Point defects in crystals that contain carbon: change in volume per atom and distance to the site's neighbours

This entry collects change in volume per atom and distance to the site's neighbours of 15 point defects in crystals that contain carbon. We calculated everything with PET-OMat-S, using UPET.

| crystal | crystal structure | defect | change in volume (%) | mean distance to neighbours (Å) |
|---|---|---|---|---|
| SiC7 | P-42m | B-doped, +0.8% biaxial strain in the (001) plane, cell of 32 atoms | 0.3 | 1.72 |
| Nb4AlC3 | P6_3/mmc | 16.7% Zn | 0.0 | 3.03 |
| ZrCdSeC | P3m1 | Ta-doped, cell of 36 atoms | −0.8 | 1.88 |
| Ti2Ta2NbC5 | C2/m | 6.67% B | 0.5 | 2.24 |
| SiC | R3m | 12.5% Al | 2.2 | 2.00 |
| Si6GeC5 | Pmm2 | 16.7% Ga | 2.6 | 2.01 |
| Ti3Al2W3C4 | P-3m1 | 11.1% Zr | 1.6 | 2.27 |
| ZrNb5CN5 | P3m1 | 20% O | 0.6 | 2.32 |
| Hf2Ti3C2N3 | R3m | W-doped, cell of 40 atoms | −0.8 | 2.22 |
| HfNbC2 | P-6m2 | N-doped, cell of 36 atoms | −0.3 | 2.37 |
| ZrHf2C3 | Immm | N-doped, cell of 30 atoms | −0.4 | 2.34 |
| SiGePbC | R3m | 14.3% P | 3.8 | 2.24 |
| Zr5Ga2C3 | R-3m | Ge-doped, cell of 30 atoms | −0.4 | 3.15 |
| TaSi2C3 | P3m1 | Al-doped, cell of 24 atoms | −1.3 | 2.03 |
| TiMo2SiC4 | P3m1 | 25% Ta | 1.7 | 2.07 |

The distance to the site's neighbours runs from 1.72 Å for B-doped SiC7 up to 3.15 Å for Ge-doped Zr5Ga2C3. We see no clear connection between change in volume per atom and distance to the site's neighbours for these crystals. Mean distance to the site's neighbours: 2.01 Å for the 6 crystals that contain silicon, 2.42 Å for all others.